Crystals that contain arsenic and their formation energies

So far, 14 crystals that contain arsenic have been calculated with PBEsol in GPAW, and their formation energies are listed in the table. Only the mean atomic mass does not come from the calculations, since it follows directly from the formula.

```
crystal        structure  formation energy (eV/atom)  mean atomic mass (u)
Ga2BSb2As          I-4m2                        0.34                 78.12
GaB3SbAs3           Ima2                        0.21                 56.08
Al3B5As8              Pm                        0.18                 45.90
Bi4SbAs3             R3m                        0.01                147.81
AlGa2Sb2As         I-4m2                        0.01                 80.81
In6As5N             P3m1                       -0.05                 89.79
AlIn2As3           P-3m1                       -0.11                 80.23
Al3AsS3              R3m                       -0.13                 36.01
Ga6Sb5As              Cm                       -0.15                 91.84
NiPtAs            P4/nmm                       -0.18                109.56
NaZnAs      half-Heusler                       -0.24                 54.43
RbMg4ScAs4          P2/m                       -0.67                 52.73
Ti2AlPt2As        Pmn2_1                       -0.81                 97.97
Ta3V3AsP5             Cm                       -0.88                 77.12
```

For formation energy, the range runs from -0.88 eV/atom for Ta3V3AsP5 up to 0.34 eV/atom for Ga2BSb2As. No clear connection between mean atomic mass and formation energy appears in these results. Although Ga2BSb2As and Ta3V3AsP5 have nearly the same mean atomic mass (78.12 u and 77.12 u), their formation energies differ clearly, at 0.34 eV/atom and -0.88 eV/atom.